**Change in volume per atom and distance to the site's neighbours computed for point defects in crystals that contain ruthenium**

Calculated change in volume per atom and distance to the site's neighbours of 10 point defects in crystals that contain ruthenium (LDA, GPAW 26.7.0).

```
crystal,crystal structure,defect,change in volume (%),mean distance to neighbours (Å)
RuO2,rutile,25% N,0.6,1.8903
NiRu,R-3m,"25% Pt, −0.8% biaxial strain in the (0001) plane",3.6,2.5716
Ga4CuRu,Pmmm,"Mo-doped, cell of 24 atoms",1.7,2.5720
Al2Ru,Fddd,25% Si,-1.7,2.6080
RuSi,P2_13,25% Fe,-3.9,2.6232
TiRu,CsCl type,25% W,1.2,2.6262
Al4CuRu,R-3m,25% Zn,-0.7,2.7019
Hf2Ru2AsP,P-6,"Pb-doped, cell of 36 atoms",1.7,2.7784
ScRu3C,Pm-3m,25% Hf,0.1,2.8155
Ti4AlRu5,P4/mmm,25% Hf,3.5,2.8601
```

Distance to the site's neighbours and change in volume per atom show no clear relation in this table.